Calculated Fermi velocity and density of states near the Fermi level for elemental crystals

Here are 6 elemental crystals with their Fermi velocity and density of states near the Fermi level. These values come from revTPSS calculations run in VASP 6.6.1. Before these calculations, the structures had been relaxed with a different method, PBEsol.

| crystal | structure | mean Fermi velocity (×10⁵ m/s) | DOS within 0.2 eV of the Fermi level (states/eV per atom) |
|---|---|---|---|
| Ni | fcc | 3.10 | 1.46 |
| Pt | fcc | 4.36 | 1.76 |
| Ag | hcp | 12.87 | 0.29 |
| Ag | R-3m | 12.95 | 0.27 |
| Sn | I4_1/amd | 13.13 | 0.46 |
| Ag | bcc | 13.75 | 0.28 |

The Fermi velocity ranges from 3.10 ×10⁵ m/s for Ni up to 13.75 ×10⁵ m/s for Ag (bcc). On the whole, Fermi velocity and density of states near the Fermi level move in opposite directions here. Where the Fermi velocity is higher, the density of states near the Fermi level is usually lower. Pt and Ni go against the trend. The Fermi velocity is higher for Pt (4.36 ×10⁵ m/s versus 3.10 ×10⁵ m/s), but the density of states near the Fermi level of Pt (1.76 states/eV per atom) is higher than that of Ni (1.46 states/eV per atom). Among the 3 crystals that contain silver, the mean Fermi velocity is 13.19 ×10⁵ m/s. The remaining crystals give 6.86 ×10⁵ m/s.